Worked example: volume per atom and formation energy of crystals that contain niobium

Below you will find 8 crystals that contain niobium, together with their volume per atom and formation energy. These numbers were calculated using VASP 6.6.1 and TM.

```
crystal   structure  volume per atom (Å³)  formation energy (eV/atom)
TaNb2N3         R32                10.805                     −1.2803
Ta2NbVN4       Pmm2                10.298                     −1.2402
TaNbN2         Pmma                10.602                     −1.2279
NbMoN2        P-6m2                10.450                     −0.8197
NbPtRh2      P4/mmm                14.729                     −0.6079
NbCuN2         R-3m                12.297                     −0.4157
NbCo2Pt     Heusler                13.446                     −0.1516
NbCo2Ag     Heusler                13.346                      0.1525
```

The highest formation energy in this table is that of NbCo2Ag, 0.1525 eV/atom, while the lowest is that of TaNb2N3, −1.2803 eV/atom. Broadly speaking, where the formation energy is higher, the volume per atom is larger as well. Compared with TaNb2N3, NbMoN2 has the higher formation energy (−0.8197 eV/atom against −1.2803 eV/atom), yet its volume per atom of 10.450 Å³ is smaller than the 10.805 Å³ of TaNb2N3.